For 17 films that contain carbon we calculated the surface energy and mean nearest-neighbour distance with SevenNet-l3i5, running SevenNet 0.13.0, and the results are summarised below.

```
crystal         crystal structure    film  surface energy (J/m²)  mean nearest-neighbour distance (Å)
Hf4CN(010)                   Cmmm  11.3 Å                  1.161                                 2.23
Ta3CN2(010)                    Cm   5.9 Å                  2.716                                 2.09
Zr2CO(110)                 P4/mmm   4.6 Å                  1.113                                 2.27
Ti2CN(010)                   C2/m   7.5 Å                  2.922                                 2.05
Ta2C(001)                    Pbcn   8.1 Å                  2.712                                 2.13
Zr4CN(010)                   Cmmm   7.7 Å                  1.071                                 2.25
Hf4C3N(11-20)                R-3m   8.2 Å                  3.020                                 2.20
Ti5WC6(100)                  C2/m  12.8 Å                  1.834                                 2.12
TiTaCN(11-20)                 R3m   7.7 Å                  2.576                                 2.08
Ta2NbV2C5(001)               Immm  23.0 Å                  2.831                                 2.15
WC(11-20)                 WC type   7.3 Å                  4.990                                 2.13
Zr2Hf3C5(010)                Immm   4.6 Å                  1.665                                 2.23
TaNbC2(010)                  C2/m   6.3 Å                  2.473                                 2.15
Ti2VCN2(11-20)               P3m1   5.9 Å                  2.496                                 1.94
Si3GeC2(100)                I-4m2   4.9 Å                  1.362                                 1.94
Al2CO(11-20)                  R3m   6.5 Å                  1.347                                 1.87
Hf2CN(100)                   C2/m   4.9 Å                  2.985                                 2.20
```

Knowing the mean nearest-neighbour distance of a crystal here says little about its surface energy. At the top end, Zr2CO(110) reaches a mean nearest-neighbour distance of 2.27 Å, and at the bottom end Al2CO(11-20) has 1.87 Å.